Calculated values of minimum direct gap and surface energy for 7 films that contain zinc follow. Method: HSE06. Program: VASP.

| crystal | crystal structure | film | minimum direct gap (eV) | surface energy (J/m²) |
|---|---|---|---|---|
| LaZnPO(100) | P4/nmm | 12.0 Å | 1.955 | 0.928 |
| Zn3Hg2Se5(100) | Imm2 | 8.2 Å | 2.073 | 0.244 |
| ZnHgS2(11-20) | R3m | 7.9 Å | 2.366 | 0.247 |
| ZrZnN2(11-20) | P3m1 | 9.8 Å | 3.310 | 1.526 |
| SrZnO2(010) | Pnma | 8.3 Å | 2.938 | 1.423 |
| ZnSiO3(11-20) | R-3 | 9.5 Å | 4.766 | 1.183 |
| ZnAlPS(11-20) | R3m | 9.6 Å | 2.809 | 0.725 |

Zn3Hg2Se5(100) sits at the bottom in surface energy with 0.244 J/m². ZrZnN2(11-20) sits at the top with 1.526 J/m². Where the minimum direct gap is larger, the surface energy is usually higher too.

ZnHgS2(11-20) runs against this: its minimum direct gap is larger than that of LaZnPO(100) (2.366 eV against 1.955 eV), yet its surface energy is lower (0.247 J/m² against 0.928 J/m²). The 3 crystals that contain oxygen have a mean surface energy of 1.178 J/m², the others one of 0.685 J/m².